## Computed density of states near the Fermi level, work function and mean nearest-neighbour distance for a set of films with (001) faces

Calculated values (PBE, CP2K) of the density of states near the Fermi level, work function and mean nearest-neighbour distance are tabulated for 18 films with (001) faces.

\begin{tabular}{lrrrrr}
\hline
crystal & crystal structure & film & DOS within 0.2 eV of the Fermi level (states/eV per atom) & work function (eV) & mean nearest-neighbour distance (Å) \\
\hline
Co2C(001) & Pnnm & 4.2 Å & 1.832 & 4.42 & 1.84 \\
CaSi(001) & Cmcm & 3.9 Å & 1.207 & 2.87 & 2.68 \\
TiSe(001) & Pnma & 9.3 Å & 1.112 & 4.01 & 2.55 \\
RhO2(001) & rutile & 7.8 Å & 0.904 & 5.57 & 1.93 \\
WMo2(001) & Fmmm & 20.0 Å & 0.718 & 4.02 & 2.71 \\
NiS2(001) & Pa-3 & 8.3 Å & 0.673 & 4.68 & 2.17 \\
Ti2N(001) & I4\_1/amd & 4.4 Å & 0.599 & 3.31 & 2.10 \\
TiTaSi4(001) & P2/c & 8.3 Å & 0.546 & 4.27 & 2.52 \\
Co2NiSi6(001) & Immm & 11.2 Å & 0.481 & 4.89 & 2.31 \\
NiSi(001) & Pnma & 8.3 Å & 0.474 & 4.48 & 2.28 \\
TiSi2(001) & – & 7 Å, Si at the surface & 0.467 & 4.56 & 2.47 \\
Ni2SiGe(001) & – & 12 Å, Ge at the surface & 0.451 & 4.53 & 2.31 \\
Ir2GeO6(001) & – & 10 Å, Ge at the surface & 0.441 & 5.92 & 1.88 \\
HfN(001) & rock salt & 9.0 Å & 0.437 & 2.05 & 2.19 \\
TiN(001) & rock salt & 10.5 Å & 0.431 & 2.99 & 2.08 \\
CoPtSi2(001) & P2\_1 & 14.1 Å & 0.368 & 5.03 & 2.36 \\
NbC(001) & rock salt & 13.3 Å & 0.343 & 3.80 & 2.18 \\
TiC(001) & rock salt & 12.9 Å & 0.141 & 4.53 & 2.12 \\
\hline
\end{tabular}

Co2C(001) has the highest density of states near the Fermi level (1.832 states/eV per atom) and TiC(001) the lowest density of states near the Fermi level (0.141 states/eV per atom). The density of states near the Fermi level does not follow the mean nearest-neighbour distance in any clear way here.